The table below collects the volume per atom and density for 9 crystals that contain selenium, computed with Stillinger-Weber in LAMMPS. Unlike the other columns, the mean atomic mass follows from the formula alone.

```
crystal             volume per atom (Å³)  mean atomic mass (u)  density (g/cm³)
ZnCd3SeS3 (P3m1)                   24.32                    72             4.93
Zn4Cd4TeSe3S4 (Pm)                 24.43                    75             5.11
Zn12Te10SeS (P1)                   27.08                    90             5.55
Zn3Hg5Se4S4 (Cm)                   24.47                   103             6.97
Cd3TeSe2 (Cmc2_1)                  29.67                   104             5.81
Cd8Te3Se5 (P3m1)                   29.94                   105             5.81
Cd2TeSe (I-42d)                    30.69                   108             5.83
Cd2Hg3Se2S3 (R3m)                  26.16                   108             6.86
Hg7Te5SeS (Cm)                     31.48                   154             8.11
```

Nothing in the table has a volume per atom above that of Hg7Te5SeS, 31.48 Å³, or below that of ZnCd3SeS3, 24.32 Å³. There's a trend here: go to a larger volume per atom and the mean atomic mass tends to be higher too.

Take Cd3TeSe2 and Cd2Hg3Se2S3, though. The volume per atom of Cd3TeSe2 is larger, 29.67 Å³ to 26.16 Å³, but its mean atomic mass, at 104 u, is lower than the 108 u of Cd2Hg3Se2S3. Here's one grouping: 4 crystals that contain zinc, with a mean volume per atom of 25.07 Å³, and the others, with a mean of 29.59 Å³.